The electron affinity, ionisation energy, mean nearest-neighbour distance and minimum direct gap of films with (11-20) faces as calculated

Using GPAW with PBE, the electron affinity, ionisation energy, mean nearest-neighbour distance and minimum direct gap were calculated for 8 films with (11-20) faces, and the table below presents them side by side.

| crystal | crystal structure | film | electron affinity (eV) | ionisation energy (eV) | mean nearest-neighbour distance (Å) | minimum direct gap (eV) |
|---|---|---|---|---|---|---|
| K3BrCl2(11-20) | P-6m2 | 6.7 Å | 1.68 | 5.63 | 3.064 | 3.958 |
| NaBiS2(11-20) | R-3m | 4.1 Å | 2.66 | 4.94 | 2.589 | 2.501 |
| PtTeSe(11-20) | P-3m1 | 3.9 Å | 4.42 | 4.71 | 2.489 | 0.595 |
| Li3As(11-20) | P6/mmm | 6.8 Å | 3.28 | 3.94 | 2.425 | 0.986 |
| LiAlS2(11-20) | R3m | 9.5 Å | 3.80 | 5.94 | 2.235 | 2.333 |
| GeSn2C(11-20) | R3m | 6.0 Å | 4.18 | 4.35 | 2.213 | 0.366 |
| AlBAs2(11-20) | – | 9 Å, As at the surface | 4.49 | 4.92 | 2.167 | 0.866 |
| Al4TeC2S(11-20) | – | 7 Å, S at the surface | 4.02 | 5.12 | 2.047 | 1.124 |

LiAlS2(11-20) stands out with an ionisation energy of 5.94 eV, the highest in the table, while the ionisation energy of Li3As(11-20), at 3.94 eV, is the lowest. On the whole, the minimum direct gap and the ionisation energy rise together: where the minimum direct gap is larger, the ionisation energy is mostly higher too, with some exceptions. Li3As(11-20) and PtTeSe(11-20) run against this tendency. Li3As(11-20) has the larger minimum direct gap (0.986 eV against 0.595 eV), while its ionisation energy of 3.94 eV is lower than the 4.71 eV of PtTeSe(11-20).